## Computed minimum direct gap, ionisation energy and electron affinity for films with (10-10) faces that contain oxygen

We calculated the minimum direct gap, ionisation energy and electron affinity of 7 films with (10-10) faces that contain oxygen with PBE as implemented in CP2K 2026.2, and the table that follows reports the values obtained. All calculations start from crystal structures that had been relaxed beforehand with PBEsol.

| crystal | crystal structure | film | minimum direct gap (eV) | ionisation energy (eV) | electron affinity (eV) |
|---|---|---|---|---|---|
| MgZnO2(10-10) | R-3m | 4.3 Å | 0.85 | 4.03 | 3.2 |
| BaSr2O3(10-10) | P-3m1 | 12.8 Å | 0.94 | 2.48 | 2.0 |
| CuScO2(10-10) | R-3m | 5.5 Å | 1.02 | 5.18 | 4.4 |
| ZnO(10-10) | wurtzite | 8.4 Å | 1.07 | 5.81 | 4.7 |
| AlInO3(10-10) | P6_3/mmc | 11.3 Å | 1.47 | 5.67 | 4.3 |
| ScGa2InO6(10-10) | P-3m1 | 8.6 Å | 1.92 | 6.35 | 4.5 |
| MgO(10-10) | wurtzite | 8.6 Å | 2.86 | 5.23 | 2.6 |

Crystals with a higher ionisation energy tend to have a larger electron affinity as well, although the trend is not strict. An exception to the trend appears when AlInO3(10-10) is compared with CuScO2(10-10). The ionisation energy of AlInO3(10-10), 5.67 eV, is higher than that of CuScO2(10-10), 5.18 eV, and still its electron affinity is smaller, 4.3 eV against 4.4 eV. Although the ionisation energy is almost identical for CuScO2(10-10) (5.18 eV) and MgO(10-10) (5.23 eV), their electron affinity differs markedly, at 4.4 eV against 2.6 eV. The electron affinity of ZnO(10-10), 4.7 eV, is the largest in the set, whereas that of BaSr2O3(10-10), 2.0 eV, is the smallest.